Minimum optical phonon frequency and maximum zone-centre phonon frequency without LO shift across a set of crystals of four elements

Below, 9 crystals of four elements are compared by their minimum optical phonon frequency and maximum zone-centre phonon frequency without LO shift, each calculated with PET-OMat-S as implemented in UPET 0.3.1.

\begin{tabular}{lrr}
\hline
crystal & min. optical phonon at Γ (cm⁻¹) & max. phonon at Γ, no LO shift (cm⁻¹) \\
\hline
Sc2BeP2S (P-6m2) & 47.37 & 909 \\
ZrTiMo2Si4 (Pmm2) & -49.58 & 391 \\
ScSbTe2Se (Imm2) & -57.61 & 218 \\
Hf2NbW2N5 (Cm) & -103.86 & 642 \\
Ba2BiSbS6 (Fm-3m) & -105.66 & 340 \\
BaFeSnTe4 (I-4) & -53.04 & 197 \\
Cd2HgSeS2 (Imm2) & 31.09 & 262 \\
ZnCd2TeSe2 (P-3m1) & -38.93 & 151 \\
Zr2HfVO8 (P-4m2) & -104.50 & 663 \\
\hline
\end{tabular}

Among these crystals, Sc2BeP2S has the highest minimum optical phonon frequency at 47.37 cm⁻¹, while Ba2BiSbS6 has the lowest at −105.66 cm⁻¹. The minimum optical phonon frequency does not follow the maximum zone-centre phonon frequency without LO shift in any clear way across this set. Taken as a group, the 3 crystals that contain sulfur show a mean minimum optical phonon frequency of −9.07 cm⁻¹. For the remaining crystals the mean is −67.92 cm⁻¹.

Where the table lists a negative phonon frequency, this marks an imaginary mode, which means the structure in this form is not stable.